Calculated minimum direct gap, effective hole mass and mean nearest-neighbour distance of crystals of space group I4_1/a

The following 8 crystals of space group I4_1/a are listed with their minimum direct gap, effective hole mass and mean nearest-neighbour distance, as calculated with r2SCAN in the unnamed program.

```
crystal  minimum direct gap (eV)  hole mass (mₑ)  mean nearest-neighbour distance (Å)
LuNbO4                     4.298           2.060                               1.9442
ScNbO4                     4.092           1.854                               1.9295
Li4HN                      2.852           2.566                               1.9396
ZnMoO4                     2.283           3.014                               1.8267
AgTcO4                     1.909           2.134                               1.8543
BaWS4                      1.848           1.417                               2.3694
SrWS4                      1.505           1.472                               2.3460
CaWS4                      1.201           1.315                               2.3244
```

Of the crystals in the table, BaWS4 has the largest mean nearest-neighbour distance at 2.3694 Å, and ZnMoO4 has the smallest, at 1.8267 Å. As a rule, a larger mean nearest-neighbour distance goes with a smaller effective hole mass, though the pattern is not strict. LuNbO4 and ScNbO4 go against this tendency. The mean nearest-neighbour distance of LuNbO4 is larger (1.9442 Å against 1.9295 Å), while its effective hole mass is larger: 2.060 mₑ against 1.854 mₑ. Although their mean nearest-neighbour distance is almost identical, at 1.9295 Å for ScNbO4 and 1.9396 Å for Li4HN, the two differ clearly in effective hole mass, with 1.854 mₑ and 2.566 mₑ. Along CaWS4 2.3244 Å, SrWS4 2.3460 Å, BaWS4 2.3694 Å, one element changes down a single group, and each step brings a larger value of the mean nearest-neighbour distance.